The table below lists the density and elastic constant C11 of 9 crystals of space group Pm-3m that contain germanium, calculated with PET-OMat-S in UPET.

\begin{tabular}{lrr}
\hline
crystal & density (g/cm³) & C11 (GPa) \\
\hline
Ca3GeP & 2.37 & 85.13 \\
Ca3GeN & 3.06 & 101.24 \\
Sc3AlGe & 3.07 & 165.78 \\
Sc3GeSn & 4.27 & 177.93 \\
La3AlGe & 4.57 & 101.53 \\
Ge4SeS3 & 4.63 & 147.53 \\
AlFe3Ge & 5.42 & 241.18 \\
Gd3AlGe & 5.97 & 171.63 \\
Ge & 6.11 & 175.16 \\
\hline
\end{tabular}

On the whole, the density is higher where the elastic constant C11 is higher. Compared with La3AlGe, Sc3AlGe has the higher elastic constant C11 (165.78 GPa against 101.53 GPa) and nevertheless the lower density (3.07 g/cm³ against 4.57 g/cm³), contrary to the tendency. A similar elastic constant C11, 101.24 GPa for Ca3GeN and 101.53 GPa for La3AlGe, does not imply a similar density: the values are 3.06 g/cm³ and 4.57 g/cm³. Of the crystals in the table, Ge has the highest density (6.11 g/cm³) and Ca3GeP the lowest (2.37 g/cm³).